Computed density of states near the Fermi level, maximum atomic spin moment and work function of selected films with (0001) faces

The table lists the density of states near the Fermi level, maximum atomic spin moment and work function of 9 films with (0001) faces, calculated with PBEsol in the unnamed plane-wave code.

| crystal | crystal structure | film | DOS within 0.2 eV of the Fermi level (states/eV per atom) | max. spin moment of an atom (μB) | work function (eV) |
|---|---|---|---|---|---|
| PrY2(0001) | – | 8 Å, Y at the surface | 3.3 | 1.76 | 3.787 |
| Ti20Al9Ga6(0001) | – | 11 Å, Ga at the surface | 0.9 | 0.22 | 4.325 |
| TiFeO3(0001) | R-3 | 9.2 Å | 0.4 | 3.32 | 4.324 |
| Sr3MnN3(0001) | P6_3/m | 10.4 Å | 0.4 | 1.04 | 2.596 |
| Co(0001) | hcp | 9.9 Å | 1.0 | 1.71 | 5.144 |
| Ti20Al9In6(0001) | – | 11 Å, In at the surface | 1.1 | 0.33 | 4.445 |
| Pr(0001) | – | 8 Å, Pr at the surface | 6.0 | 2.07 | 3.513 |
| Mn3Sn(0001) | – | 8 Å, Mn at the surface | 1.1 | 2.62 | 4.517 |
| InNi3(0001) | P6_3/mmc | 4.2 Å | 1.3 | 0.43 | 4.701 |

Of the crystals listed, Co(0001) has the largest work function, at 5.144 eV, and Sr3MnN3(0001) the smallest, at 2.596 eV. A clear connection between the maximum atomic spin moment and the work function is not apparent in these data.